**Computed minimum direct gaps for a set of crystals that contain tin**

The following values of minimum direct gaps for 12 crystals that contain tin are calculated, not measured. The calculations used r2SCAN as implemented in GPAW 26.7.0. All structures used here had previously been relaxed with PBE. No calculation is needed for the mean atomic mass, which is determined by the formula.

| crystal | structure | mean atomic mass (u) | minimum direct gap (eV) |
|---|---|---|---|
| Ge6SnTe6Se | Cm | 99.9 | 0.517 |
| K2Sn2SbP | P3m1 | 78.1 | 0.366 |
| SrSnBi2O6 | R32 | 72.0 | 0.950 |
| TiFe2Sn | Heusler | 69.6 | 0.426 |
| ZrHfSn2O6 | P4/mmm | 60.3 | 2.121 |
| Ba2TiSnO6 | Fm-3m | 53.7 | 3.232 |
| SnO2 | P6_222 | 50.2 | 2.472 |
| Sr2ZrSnO6 | I4/m | 48.1 | 4.488 |
| CdSnF6 | R-3 | 43.1 | 4.630 |
| SrTi2SnO6 | P4mm | 39.8 | 2.590 |
| Mg2SiSnO6 | R3 | 29.1 | 4.167 |
| Si5SnC6 | P3m1 | 27.6 | 2.765 |

Crystals with a larger minimum direct gap generally have a lower mean atomic mass, though not without exception. Compare Sr2ZrSnO6 and Si5SnC6: the minimum direct gap is larger for Sr2ZrSnO6 (4.488 eV as opposed to 2.765 eV), yet the mean atomic mass of Sr2ZrSnO6 is higher, at 48.1 u against 27.6 u. Ba2TiSnO6 and SrTi2SnO6 also run against the trend: Ba2TiSnO6 has the larger minimum direct gap (3.232 eV against 2.590 eV), yet its mean atomic mass of 53.7 u is higher than that of SrTi2SnO6 (39.8 u). Of the crystals listed, CdSnF6 has the largest minimum direct gap (4.630 eV) and K2Sn2SbP the smallest (0.366 eV).